This table gives calculated values of the substitution energy, distance to the site's neighbours, density of states near the Fermi level and change in volume per atom for 9 gallium-doped crystals. The calculations used rev-vdW-DF2 and were carried out in VASP 6.6.1.

| crystal | crystal structure | defect | substitution energy (eV) | mean distance to neighbours (Å) | DOS within 0.4 eV of the Fermi level (states/eV per atom) | change in volume (%) |
|---|---|---|---|---|---|---|
| FeI2 | CdI2 type | Ga-doped, cell of 24 atoms | −0.860 | 2.8638 | 0.9 | 1.514 |
| PtSeS | P-3m1 | Ga-doped, cell of 24 atoms | −0.318 | 2.5379 | 0.2 | −0.881 |
| PtSnSe4 | P-3m1 | Ga-doped, cell of 24 atoms | −0.094 | 2.6415 | 0.2 | −3.275 |
| PtSe2 | CdI2 type | Ga-doped, cell of 27 atoms | −0.046 | 2.5821 | 0.3 | 1.051 |
| CuSn3O4 | P4mm | Ga-doped, cell of 32 atoms | 0.066 | 1.9079 | 0.1 | −0.536 |
| GeSnSe4 | P-3m1 | Ga-doped, cell of 24 atoms | 0.269 | 2.6274 | 0.5 | −3.812 |
| FeTe | Cmme | Ga-doped, −2.4% biaxial strain in the (001) plane, cell of 32 atoms | 0.403 | 2.5984 | 0.9 | 1.012 |
| TaWTe4 | P-6m2 | Ga-doped, cell of 24 atoms | 1.659 | 2.8188 | 0.6 | −0.380 |
| ZrWTe2Se2 | P3m1 | Ga-doped, cell of 24 atoms | 1.913 | 2.7665 | 0.2 | 1.275 |

Within this table, the distance to the site's neighbours and the substitution energy show no clear relation to each other. Taken as a group, the 3 crystals that contain tellurium reach a mean substitution energy of 1.325 eV. The mean for the rest of the table is −0.164 eV. The values of the substitution energy span the interval between −0.860 eV, found for Ga-doped FeI2, and 1.913 eV, found for Ga-doped ZrWTe2Se2. Only neutral defects are considered, and the energies assume that atoms are exchanged with the pure elements.